Calculated band gap, volume per atom and formation energy of crystals that contain arsenic

Calculations with r2SCAN+rVV10, carried out in the unnamed code, provide the band gap, volume per atom and formation energy of the 11 crystals that contain arsenic listed below.

| crystal | band gap (eV) | volume per atom (Å³) | formation energy (eV/atom) |
|---|---|---|---|
| Ga6AsN5 (R32) | 0.405 | 15.2 | -0.111 |
| LuPbAsI2 (P-6m2) | 1.134 | 43.6 | -0.680 |
| In3As2P (P3m1) | 0.374 | 27.2 | -0.349 |
| GaIn5As2P4 (P1) | 0.822 | 25.3 | -0.367 |
| Zn2AsBr (R3m) | 0.000 | 24.8 | -0.494 |
| SnPbAs2 (R3m) | 0.492 | 33.5 | -0.002 |
| Al6AsN5 (R32) | 1.052 | 14.3 | -0.821 |
| FeAsSe (P2_1/c) | 0.580 | 15.5 | -0.242 |
| Al3GaInAs5 (R3m) | 0.958 | 23.7 | -0.506 |
| Nb3AsP2 (C2) | 0.000 | 16.4 | -1.017 |
| Al3SbAsP (Imm2) | 1.360 | 23.9 | -0.475 |

From these data, no systematic connection between formation energy and volume per atom can be identified. The largest volume per atom in the table belongs to LuPbAsI2 (43.6 Å³). The smallest belongs to Al6AsN5 (14.3 Å³).